Listed below are 15 crystals of space group R3m that contain antimony together with their lattice parameter a, formation energy and density, as calculated in VASP 6.6.1 at the rev-vdW-DF2 level. The column of mean atomic masses needs no calculation, since it comes straight from the formula. These results do not tell us which of the crystals can be made. Some of them exist only on paper.

| crystal | a (Å) | formation energy (eV/atom) | density (g/cm³) | mean atomic mass (u) |
|---|---|---|---|---|
| ScGe2SbTe5 | 4.1843 | -0.39 | 5.848 | 105.6 |
| Ge2SnSb2Se6 | 4.0173 | -0.27 | 5.703 | 89.2 |
| InSbTe2Se | 4.2217 | -0.25 | 6.289 | 114.2 |
| SnPb2Sb2Te6 | 4.4393 | -0.21 | 6.900 | 140.2 |
| Bi3SbTe6 | 4.3985 | -0.20 | 7.340 | 151.4 |
| AlBiSb2Te6 | 4.2553 | -0.20 | 6.519 | 124.5 |
| BiSbTe3 | 4.3718 | -0.18 | 7.030 | 142.7 |
| PbSb2Te2S2 | 4.2169 | -0.10 | 6.504 | 110.0 |
| InBSbP | 3.2131 | -0.03 | 5.759 | 69.6 |
| BSbAsP | 3.1856 | -0.01 | 5.301 | 59.6 |
| FeBiSbTe4 | 4.2196 | 0.00 | 7.135 | 128.1 |
| GaBSbP | 3.1864 | 0.01 | 5.181 | 58.3 |
| SiPbSbP | 4.0710 | 0.13 | 5.025 | 97.0 |
| BSbN2 | 2.9066 | 0.25 | 6.183 | 40.1 |
| InB4Sb5 | 3.6629 | 0.40 | 5.948 | 76.7 |

The largest lattice parameter a in the table belongs to SnPb2Sb2Te6, at 4.4393 Å, and the smallest to BSbN2, at 2.9066 Å. As a general trend, a crystal with a higher mean atomic mass tends to have a larger lattice parameter a too. The trend does not hold for Bi3SbTe6 and SnPb2Sb2Te6. Although the mean atomic mass of Bi3SbTe6 is higher (151.4 u against 140.2 u), its lattice parameter a of 4.3985 Å is smaller than the 4.4393 Å of SnPb2Sb2Te6. The 5 crystals that contain boron have a mean lattice parameter a of 3.2309 Å, the others a mean of 4.2396 Å.